# Crystals that contain antimony: minimum optical phonon frequency and mean nearest-neighbour distance

Here are 6 crystals that contain antimony. Their minimum optical phonon frequency and mean nearest-neighbour distance were calculated with r2SCAN+SOC in the unnamed code.

| crystal | structure | min. optical phonon at Γ (cm⁻¹) | mean nearest-neighbour distance (Å) |
|---|---|---|---|
| In4SbAsP2 | R3m | 32.4 | 2.61 |
| Ga4SbAsP2 | R3m | 45.7 | 2.41 |
| ZnSnSb2 | P-4m2 | 47.7 | 2.69 |
| Al4SbAsP2 | R3m | 54.5 | 2.42 |
| Ga3In2Sb5 | C2 | 59.1 | 2.70 |
| YPtSb | half-Heusler | 126.4 | 2.85 |

- YPtSb tops the table in minimum optical phonon frequency with 126.4 cm⁻¹, while In4SbAsP2 sits at the bottom with 32.4 cm⁻¹.
- The minimum optical phonon frequency and the mean nearest-neighbour distance tend to move together: higher minimum optical phonon frequency, larger mean nearest-neighbour distance.
- Ga4SbAsP2 and In4SbAsP2 go against this: Ga4SbAsP2 has the higher minimum optical phonon frequency (45.7 cm⁻¹ vs 32.4 cm⁻¹), yet its mean nearest-neighbour distance is smaller (2.41 Å vs 2.61 Å).
- Split the table: the 3 crystals that contain phosphorus average 44.2 cm⁻¹ in minimum optical phonon frequency, the others 77.7 cm⁻¹.
- The minimum optical phonon frequency drops steadily down the group: Al4SbAsP2 54.5 cm⁻¹, Ga4SbAsP2 45.7 cm⁻¹, In4SbAsP2 32.4 cm⁻¹.